### Table: mean nearest-neighbour distance and minimum optical phonon frequency, crystals that contain tungsten

The table lists mean nearest-neighbour distance and minimum optical phonon frequency for 10 crystals that contain tungsten, all calculated with SevenNet-0 in SevenNet.

<table>
<tr><th>crystal</th><th>mean nearest-neighbour distance (Å)</th><th>min. optical phonon at Γ (cm⁻¹)</th></tr>
<tr><td>CrW2O9 (Cmmm)</td><td>1.89</td><td>-458.2</td></tr>
<tr><td>Nb2CrWN4 (P-3m1)</td><td>2.18</td><td>-136.9</td></tr>
<tr><td>ZrWO5 (Amm2)</td><td>1.94</td><td>-95.9</td></tr>
<tr><td>Ti2CrWN4 (P-3m1)</td><td>2.12</td><td>-80.2</td></tr>
<tr><td>WMo2N3 (P6_3/mmc)</td><td>2.18</td><td>53.0</td></tr>
<tr><td>W3Si4Ge2 (Fmm2)</td><td>2.63</td><td>67.6</td></tr>
<tr><td>HfW2MoN2 (P4mm)</td><td>2.14</td><td>78.7</td></tr>
<tr><td>ZrWSi2 (Pmc2_1)</td><td>2.58</td><td>86.9</td></tr>
<tr><td>CrWSi4 (Cmmm)</td><td>2.55</td><td>116.7</td></tr>
<tr><td>Co3W (Cu3Au type)</td><td>2.55</td><td>131.7</td></tr>
</table>

Where the mean nearest-neighbour distance is larger, the minimum optical phonon frequency tends to be higher as well. Against the trend, W3Si4Ge2 has a minimum optical phonon frequency of 67.6 cm⁻¹, lower than the 116.7 cm⁻¹ of CrWSi4, even though its mean nearest-neighbour distance of 2.63 Å is larger than the 2.55 Å of CrWSi4. Of all entries, Co3W shows the highest minimum optical phonon frequency (131.7 cm⁻¹) and CrW2O9 the lowest (-458.2 cm⁻¹). Any negative frequency in the table above is an imaginary mode, so the structure is not stable as it stands.